Listed here are 14 crystals that contain tellurium with their effective electron mass, formation energy and volume per atom, calculated with optPBE-vdW in VASP 6.6.1.

| crystal | electron mass (mₑ) | formation energy (eV/atom) | volume per atom (Å³) |
|---|---|---|---|
| Si2Te3S (Cm) | 0.571 | −0.168 | 34.727 |
| NaAlTe2 (I-42d) | 0.215 | −0.733 | 34.542 |
| In2TeS2 (I4_1md) | 0.221 | −0.543 | 32.687 |
| Mg4BeCdTe6 (Cm) | 0.165 | −0.746 | 32.661 |
| Y3AgAs2Te2 (P-4m2) | 0.998 | −0.936 | 32.225 |
| SiTeS (Ima2) | 0.546 | −0.351 | 32.045 |
| GaIn3Te2S4 (Cm) | 0.223 | −0.571 | 31.195 |
| Mg3Be2CdTe6 (Cm) | 0.170 | −0.628 | 30.635 |
| Zn2AlAuTe4 (I-42m) | 0.052 | −0.382 | 30.600 |
| GaInTeS2 (Cc) | 0.230 | −0.598 | 29.709 |
| Si2TeS3 (Cm) | 0.951 | −0.547 | 29.188 |
| MgBe4CdTe6 (P3) | 0.636 | −0.438 | 26.910 |
| Sc2TeSe2 (R3m) | 0.542 | −1.541 | 26.738 |
| Al2Si2TeS (P2/m) | 0.382 | −0.504 | 25.292 |

The formation energy ranges from −1.541 eV/atom for Sc2TeSe2 to −0.168 eV/atom for Si2Te3S. We find no clear link between the formation energy and the effective electron mass here.

Whether every crystal here can be made is not shown by calculations of this kind. Some of them exist only on paper.